## A table of effective electron mass and lattice parameter c for crystals of space group C2

Below are 6 crystals of space group C2. For each one the table gives the effective electron mass and lattice parameter c, as calculated with r2SCAN+rVV10 in the unnamed plane-wave code.

| crystal | electron mass (mₑ) | c (Å) |
|---|---|---|
| AgBP2S6 | 0.8 | 6.53 |
| Rb4Ni3Pd3S8 | 1.0 | 6.00 |
| Li4ZrCO6 | 1.5 | 5.76 |
| Li4HfCO6 | 1.5 | 5.71 |
| Li4GeCO6 | 1.3 | 5.59 |
| V2MnCdO7 | 1.9 | 4.93 |

A larger lattice parameter c mostly comes with a smaller effective electron mass in this table, though not in every case. Exceptions exist. For Li4ZrCO6, the lattice parameter c is 5.76 Å and the effective electron mass 1.5 mₑ, for Li4GeCO6 they are 5.59 Å and 1.3 mₑ, so the lattice parameter c of Li4ZrCO6 is larger while its effective electron mass is larger. At the top end of the lattice parameter c range sits AgBP2S6 with 6.53 Å, and at the bottom end sits V2MnCdO7 with 4.93 Å.